**Table of band gaps for crystals that contain potassium**

I ran LDA calculations in GPAW for 8 crystals that contain potassium. The table gives their band gaps. The crystal structures had been relaxed beforehand with r2SCAN, a different method from the one used here. The mean atomic mass was not calculated. It is read off from the formula of each crystal.

| crystal | band gap (eV) | mean atomic mass (u) |
|---|---|---|
| KPb3 (R-3m) | 0.00 | 165 |
| KSnP (P6_3/mmc) | 0.00 | 63 |
| K2TiAg2Te4 (P4_2/mcm) | 0.79 | 95 |
| K5AgSe3 (P-62m) | 0.89 | 60 |
| CsKTiAg2Te4 (Pma2) | 0.91 | 105 |
| KBaTiNbO6 (F-43m) | 1.56 | 41 |
| KBaZrNbO6 (F-43m) | 2.23 | 46 |
| KBaHfNbO6 (F-43m) | 2.33 | 54 |

Crystals with a larger band gap mostly have a lower mean atomic mass. It is a tendency, not a strict rule. CsKTiAg2Te4 and KSnP go against this. CsKTiAg2Te4 has the larger band gap, 0.91 eV against 0.00 eV. Yet its mean atomic mass is higher, 105 u against 63 u.

Moving one element down its group, we get KBaTiNbO6 1.56 eV, KBaZrNbO6 2.23 eV, KBaHfNbO6 2.33 eV. The band gap is higher at each step. The mean band gap is 2.04 eV for the 3 crystals that contain niobium. It is 0.52 eV for all others.